The table below lists the density of states near the Fermi level, outward shift of the neighbours and defect formation energy of 10 point defects in crystals that contain titanium, calculated with r2SCAN in the unnamed plane-wave code.

```
crystal      crystal structure                                                                        defect  DOS within 0.4 eV of the Fermi level (states/eV per atom)  mean outward shift of neighbours (Å)  defect formation energy (eV)
TiWSi3C5                  P3m1                                    Si vacancy (site 3 of 3), cell of 39 atoms                                                      0.268                                  0.20                           5.0
ZrTi4N5                   C2/m                                    Ti vacancy (site 1 of 2), cell of 29 atoms                                                      0.297                                  0.09                           2.8
HfTi2CN2                  Imm2                                     N vacancy (site 2 of 2), cell of 29 atoms                                                      0.333                                  0.07                           3.0
Ti4Al2WC3                  R3m                                    Ti vacancy (site 1 of 4), cell of 39 atoms                                                      0.340                                  0.05                           6.5
Ti4TaC4                   I4/m                                                  Ta vacancy, cell of 35 atoms                                                      0.350                                  0.09                           4.6
Zr2HfTiN4                 P2/m                     N vacancy (next to 1 Hf, 2 Ti and 3 Zr), cell of 31 atoms                                                      0.357                                  0.07                           3.2
TiNbCN                     R3m                                                   N vacancy, cell of 27 atoms                                                      0.361                                  0.07                           2.2
HfTiMo2Si4                C2/m                                           Ti-on-Mo antisite, cell of 32 atoms                                                      0.380                                  0.02                          -0.3
Ti2SiGe                   P2/m  Ge-on-Ti antisite, +1.5% biaxial strain in the (001) plane, cell of 24 atoms                                                      0.542                                  0.04                           2.0
Ti3Co3SiGe2                P-6                          Ge vacancy (next to 6 Co and 3 Ti), cell of 26 atoms                                                      0.723                                 -0.22                           2.7
```

Of all crystals listed, the Ge vacancy in Ti3Co3SiGe2 shows the highest density of states near the Fermi level (0.723 states/eV per atom). At the other end of the range stands the Si vacancy in TiWSi3C5, with 0.268 states/eV per atom. Ordering the crystals by outward shift of the neighbours shows that the density of states near the Fermi level mostly runs the other way. Those with a larger outward shift of the neighbours usually have a lower density of states near the Fermi level. A counterexample is provided by the Ta vacancy in Ti4TaC4 and the N vacancy in HfTi2CN2. The former has the larger outward shift of the neighbours, 0.09 Å as opposed to 0.07 Å, but the higher density of states near the Fermi level, 0.350 states/eV per atom as opposed to 0.333 states/eV per atom. The 4 crystals that contain silicon have a mean density of states near the Fermi level of 0.478 states/eV per atom, compared with 0.340 states/eV per atom for the remaining ones.

Only neutral defects are treated, and the pure elements serve as the reservoir for exchanged atoms.